## Computed density and volume per atom for crystals of space group R-3 that contain oxygen

Below are density and volume per atom of 10 crystals of space group R-3 that contain oxygen. The values come from PET-OMAD-S calculations run in UPET. The mean atomic mass column comes from the chemical formula, not from the calculations.

```
crystal    mean atomic mass (u)  density (g/cm³)  volume per atom (Å³)
Li6TeO6                    20.4              3.3                 10.15
Na2MoSiO6                  26.6              4.4                  9.94
LiNbO3                     29.6              4.5                 11.03
SrSnB2O6                   32.4              4.5                 11.88
Li2NbSbO6                  32.5              5.1                 10.54
MoPbH2O6                   40.1              7.1                  9.40
WTeO6                      50.9              6.8                 12.42
AgBiO3                     73.0              8.4                 14.45
TlSbO3                     74.8              6.9                 17.95
Ba2TaBiO6                  76.1              8.1                 15.57
```

Volume per atom ranges from 9.40 Å³ for MoPbH2O6 to 17.95 Å³ for TlSbO3. Crystals with a higher mean atomic mass mostly have a larger volume per atom as well. MoPbH2O6 and LiNbO3 go against this tendency. MoPbH2O6 has the higher mean atomic mass (40.1 u against 29.6 u), yet its volume per atom is smaller: 9.40 Å³ against 11.03 Å³.